## Computed gap between filled and empty levels, substitution energy and distance to the site's neighbours for arsenic-doped crystals that contain phosphorus

Below are gap between filled and empty levels, substitution energy and distance to the site's neighbours for 6 arsenic-doped crystals that contain phosphorus. All numbers come from our own PBE calculations in the unnamed plane-wave code.

```
crystal     crystal structure                                                                 defect  gap between filled and empty levels (eV)  substitution energy (eV)  mean distance to neighbours (Å)
MgCdPI                   P3m1     As-doped, −1% biaxial strain in the (0001) plane, cell of 36 atoms                                      0.36                      0.10                            2.565
AlGa2In2P5              I-4m2                                             As-doped, cell of 50 atoms                                      1.00                      0.15                            2.610
SiP                         –                                      As-doped, sheet, cell of 36 atoms                                      1.85                      0.18                            2.388
Ga2InP3                    Cm  As-doped, −3.6% biaxial strain in the (11-20) plane, cell of 24 atoms                                      0.72                      0.20                            2.489
GaAlP2                    R3m                                             As-doped, cell of 28 atoms                                      0.71                      0.34                            2.442
InTlP2S7                   C2                                             As-doped, cell of 33 atoms                                      1.75                      1.05                            2.205
```

- For the substitution energy, As-doped InTlP2S7 leads the table with 1.05 eV, and As-doped MgCdPI comes last with 0.10 eV.
- We see a general tendency for a higher substitution energy to go with a smaller distance to the site's neighbours.
- As-doped AlGa2In2P5 and As-doped MgCdPI do not fit the tendency. With the higher substitution energy (0.15 eV against 0.10 eV), As-doped AlGa2In2P5 still has the larger distance to the site's neighbours (2.610 Å against 2.565 Å).